We ran PBEsol in VASP on 20 germanium-doped crystals. What came out is the change in volume per atom, maximum gap near the Fermi level and distance to the site's neighbours you see in the table.

| crystal | crystal structure | defect | change in volume (%) | max. gap near the Fermi level (eV) | mean distance to neighbours (Å) |
|---|---|---|---|---|---|
| GaBP2 | P3m1 | Ge-doped, cell of 36 atoms | 0.0 | 0.244 | 2.28 |
| SnC | zinc blende | Ge-doped, cell of 32 atoms | 3.9 | 0.265 | 2.47 |
| Ga2InAs2P | Imm2 | Ge-doped, cell of 30 atoms | 0.8 | 0.277 | 2.48 |
| AgSbO3 | Fd-3m | Ge-doped, cell of 40 atoms | -2.2 | 0.296 | 1.90 |
| AlGa2In3N6 | P3m1 | Ge-doped, cell of 36 atoms | -1.7 | 0.322 | 1.87 |
| GaAlAs2 | P3m1 | Ge-doped, cell of 36 atoms | 0.5 | 0.355 | 2.51 |
| Mg3BN3 | P6_3/mmc | Ge-doped, cell of 42 atoms | 4.2 | 0.411 | 1.89 |
| Ga2InN3 | I-4m2 | Ge-doped, +2% biaxial strain in the (001) plane, cell of 30 atoms | 0.6 | 0.534 | 1.91 |
| Ga2InAsP2 | P3m1 | Ge-doped, cell of 24 atoms | 0.9 | 0.541 | 2.47 |
| CaMg2Bi2 | P-3m1 | Ge-doped, cell of 30 atoms | -1.8 | 0.584 | 2.87 |
| BP | wurtzite | Ge-doped, cell of 36 atoms | 0.8 | 0.642 | 2.05 |
| Al2GaIn3N6 | Cm | Ge-doped, cell of 36 atoms | 1.0 | 0.685 | 1.92 |
| Al2InAsP2 | P3m1 | Ge-doped, cell of 24 atoms | 0.9 | 0.687 | 2.43 |
| K3Ag3As2 | R-3m | Ge-doped, cell of 32 atoms | 0.1 | 0.712 | 2.56 |
| LiAl4Cu3O8 | C2 | Ge-doped, cell of 32 atoms | 1.7 | 0.745 | 1.81 |
| Os2Si3 | Pbcn | Ge-doped, cell of 40 atoms | 0.4 | 0.849 | 2.66 |
| Al2GaP3 | C222 | Ge-doped, cell of 24 atoms | 0.0 | 1.175 | 2.39 |
| LaBiO3 | R3c | Ge-doped, cell of 30 atoms | -3.0 | 1.587 | 2.21 |
| SnC3O8 | C2 | Ge-doped, cell of 24 atoms | 10.2 | 2.754 | 1.75 |
| Si3SnO8 | Cmmm | Ge-doped, cell of 24 atoms | 2.3 | 2.857 | 1.89 |

For the maximum gap near the Fermi level, the two ends are Ge-doped Si3SnO8 at 2.857 eV and Ge-doped GaBP2 at 0.244 eV. Compare the maximum gap near the Fermi level with the distance to the site's neighbours. There's no clear pattern in this table. Mean maximum gap near the Fermi level: 1.959 eV for the 3 crystals that contain tin, 0.626 eV for the others.